# Table of mean nearest-neighbour distance and surface energy for films with (001) faces that contain palladium

Each row is one of 11 films with (001) faces that contain palladium. The columns give the mean nearest-neighbour distance and surface energy. These were calculated in LAMMPS with MEAM.

| crystal | crystal structure | film | mean nearest-neighbour distance (Å) | surface energy (J/m²) |
|---|---|---|---|---|
| V4Pd5(001) | I4/mmm | 3.7 Å | 2.5784 | 2.28 |
| Co3Pd2(001) | C2/m | 12.3 Å | 2.5423 | 2.19 |
| Ti2Pd3(001) | Cmcm | 6.9 Å | 2.6740 | 2.17 |
| Co2Pd(001) | Immm | 11.9 Å | 2.5495 | 2.11 |
| Ni4Pd(001) | C2/m | 15.9 Å | 2.5023 | 2.00 |
| CoPd(001) | Fd-3m | 3.8 Å | 2.4888 | 1.94 |
| Ni3Pd2(001) | Immm | 6.6 Å | 2.5247 | 1.82 |
| NiPd(001) | C2/m | 4.3 Å | 2.5556 | 1.77 |
| AlPd8(001) | I4/mmm | 7.7 Å | 2.6595 | 1.75 |
| Pd(001) | fcc | 7.8 Å | 2.7210 | 1.73 |
| Ni5Pd(001) | P2/m | 18.3 Å | 2.5091 | 1.64 |

The largest value of the surface energy is 2.28 J/m², for V4Pd5(001). The smallest is 1.64 J/m², for Ni5Pd(001). There is no clear link between the mean nearest-neighbour distance and the surface energy here. The mean surface energy is 1.81 J/m² for the crystals that contain nickel. There are 4 of them. The mean for all other crystals is 2.02 J/m².